### A table of ionisation energy, minimum direct gap and electron affinity for films with (110) faces that contain nitrogen

I ran HSE06@PBE calculations in GPAW 26.7.0 for 8 films with (110) faces that contain nitrogen, and the table below gives the ionisation energy, minimum direct gap and electron affinity that came out of them. Before these calculations, the structures were relaxed with PBE.

```
crystal,crystal structure,film,ionisation energy (eV),minimum direct gap (eV),electron affinity (eV)
YN(110),rock salt,6.9 Å,3.6,1.9,1.636
LiPN2(110),I-42d,9.7 Å,7.0,4.6,2.638
LiZnN(110),–,"10 Å, Li at the surface",4.7,1.5,3.168
Li2Zn3InN3(110),–,"10 Å, In at the surface",4.9,1.7,3.193
Al2Ga2PN3(110),Fmm2,9.5 Å,5.0,1.8,3.344
NbNO(110),I4_1md,4.2 Å,6.5,2.6,3.823
Ge2N2O(110),Imm2,5.9 Å,7.3,3.0,4.752
BN(110),zinc blende,3.8 Å,7.2,2.2,5.257
```

No crystal in the table has an ionisation energy above that of Ge2N2O(110), which is 7.3 eV, or below that of YN(110), which is 3.6 eV. The ionisation energy follows the electron affinity fairly well, in the sense that crystals whose electron affinity is larger mostly have a higher ionisation energy too. Li2Zn3InN3(110) and LiPN2(110) go against the trend. With an electron affinity of 3.193 eV, Li2Zn3InN3(110) lies above LiPN2(110) at 2.638 eV, while its ionisation energy is lower, at 4.9 eV against 7.0 eV.